# Calculated distance to the site's neighbours and change in volume per atom of point defects in crystals that contain zirconium

The distance to the site's neighbours and change in volume per atom of 10 point defects in crystals that contain zirconium were calculated with PBE in Quantum ESPRESSO, and the results are collected in the following table.

| crystal | crystal structure | defect | mean distance to neighbours (Å) | change in volume (%) |
|---|---|---|---|---|
| ZrTe | WC type | 5.56% Ti | 2.88 | -0.570 |
| Zr4H7O | P-43m | Hf-doped, cell of 24 atoms | 2.08 | -0.554 |
| Zr3TiN4 | Pm-3m | W-doped, cell of 32 atoms | 2.31 | -0.025 |
| ZrNb2C3 | P-3m1 | 8.33% O | 2.38 | 0.038 |
| Zr2FeRuSe2 | R3m | 25% As | 2.80 | 0.136 |
| ZrTiO4 | Pmn2_1 | Nb-doped, cell of 24 atoms | 1.96 | 1.724 |
| Zr | Cmcm | 12.5% Ca, −1.5% biaxial strain in the (10-10) plane | 3.23 | 2.250 |
| ZrMnO3 | R3c | Bi-doped, cell of 40 atoms | 2.40 | 2.537 |
| Zr2HfTiN4 | Pmm2 | 12.5% Bi | 2.37 | 2.697 |
| Ba3ZrTi2O9 | Amm2 | 11.1% P | 2.57 | 10.925 |

- The distance to the site's neighbours ranges from 1.96 Å for Nb-doped ZrTiO4 to 3.23 Å for Zr with 12.5% Ca.
- Neither a rising nor a falling trend of the distance to the site's neighbours with the change in volume per atom can be identified in these data.
- Separating the 4 crystals that contain oxygen from the others gives mean distances to the site's neighbours of 2.25 Å and 2.66 Å, respectively.